## Results for sheets that contain niobium: work function and mean nearest-neighbour distance

The table below lists the work function and mean nearest-neighbour distance of 10 sheets that contain niobium, all calculated with rVV10 in the unnamed code.

| crystal | form | work function (eV) | mean nearest-neighbour distance (Å) |
|---|---|---|---|
| NbW2S6 | 2 layers | 5.9 | 2.444 |
| Nb2W2MoS10 | 2 layers | 6.0 | 2.445 |
| NbMoS4 | single layer | 6.2 | 2.454 |
| Nb2PdSe2S4 | single layer | 5.5 | 2.464 |
| Ta3NbS8 | 2 layers | 5.3 | 2.497 |
| HfTaNb2S8 | 2 layers | 5.7 | 2.497 |
| NbS2 | 2 layers | 6.2 | 2.504 |
| TaNbPdSe6 | single layer | 5.3 | 2.569 |
| TiNbSe | single layer | 4.5 | 2.699 |
| NbWTe4 | 3 layers | 5.1 | 2.778 |

The largest mean nearest-neighbour distance in this set belongs to NbWTe4 (2.778 Å). The smallest belongs to NbW2S6 (2.444 Å). Looking at work function and mean nearest-neighbour distance side by side, most crystals with a larger work function show a smaller mean nearest-neighbour distance. An example that goes the other way: the work function of NbS2 (6.2 eV) is larger than that of Nb2PdSe2S4 (5.5 eV), and still NbS2 has a larger mean nearest-neighbour distance, 2.504 Å compared with 2.464 Å.